## Calculated band gap and effective electron mass of crystals that contain aluminium

This section collects band gap and effective electron mass for 10 crystals that contain aluminium. All values are my own mBJ results from VASP 6.6.1. Before these calculations, I relaxed all structures with PBE.

| crystal | structure | band gap (eV) | electron mass (mₑ) |
|---|---|---|---|
| AlInSbP | Cm | 1.070 | 0.126 |
| AlGa2SbP2 | P3m1 | 0.477 | 0.136 |
| AlGaIn6N8 | Cm | 1.174 | 0.145 |
| AlGa2AsP2 | P3m1 | 2.247 | 0.189 |
| Al6SbAs4P | R3 | 2.157 | 0.198 |
| Al2GaInN4 | Pm | 2.527 | 0.276 |
| Al2InBN4 | Pm | 2.877 | 0.327 |
| AlAuS2 | P6_3/mmc | 2.501 | 0.352 |
| AlGaCu2O4 | C2/m | 1.589 | 0.615 |
| AlF3 | R-3c | 11.176 | 0.621 |

- Crystals with a larger band gap mostly have a larger effective electron mass as well.
- Al2GaInN4 goes against this. Its band gap is larger than that of AlGaCu2O4 (2.527 eV against 1.589 eV), yet its effective electron mass is smaller (0.276 mₑ against 0.615 mₑ).
- The 4 crystals that contain phosphorus have a mean effective electron mass of 0.162 mₑ, against 0.389 mₑ for the others.